Crystals of space group P-6m2 compared by elastic constant C33 and maximum zone-centre phonon frequency without LO shift

For 13 crystals of space group P-6m2, the following table gives the elastic constant C33 and maximum zone-centre phonon frequency without LO shift as calculated with PET-OMat-S in UPET.

| crystal | C33 (GPa) | max. phonon at Γ, no LO shift (cm⁻¹) |
|---|---|---|
| TaCr5N6 | 857.5 | 654.6 |
| Nb5C2N3 | 700.7 | 656.5 |
| ZrCo6SiGe5 | 427.5 | 387.4 |
| TiAlW | 372.5 | 280.8 |
| Ti4ZnGeC2 | 234.1 | 635.5 |
| AlInFe2Cu2 | 208.3 | 296.5 |
| Ti4GaBiC2 | 183.2 | 605.2 |
| TiZnIn2N4 | 178.6 | 544.8 |
| NiAg3 | 172.1 | 213.7 |
| Sc2Te2Se | 128.7 | 295.6 |
| AgAuSn2 | 105.8 | 162.9 |
| MgTiHg6 | 81.7 | 180.7 |
| LiGd2ZnIn2 | 49.6 | 374.1 |

If you sort the crystals by maximum zone-centre phonon frequency without LO shift, the elastic constant C33 generally climbs along with it, if not at every single step. TiZnIn2N4 goes against this: its maximum zone-centre phonon frequency without LO shift is higher than that of TiAlW (544.8 cm⁻¹ against 280.8 cm⁻¹), yet its elastic constant C33 is lower (178.6 GPa against 372.5 GPa). Comparing LiGd2ZnIn2 with NiAg3 gives a further exception. Although LiGd2ZnIn2 has the higher maximum zone-centre phonon frequency without LO shift of the two (374.1 cm⁻¹ versus 213.7 cm⁻¹), its elastic constant C33 is lower: 49.6 GPa for LiGd2ZnIn2 and 172.1 GPa for NiAg3.

Keep in mind that these calculations say nothing about whether every crystal here can be made, and some are known only on paper.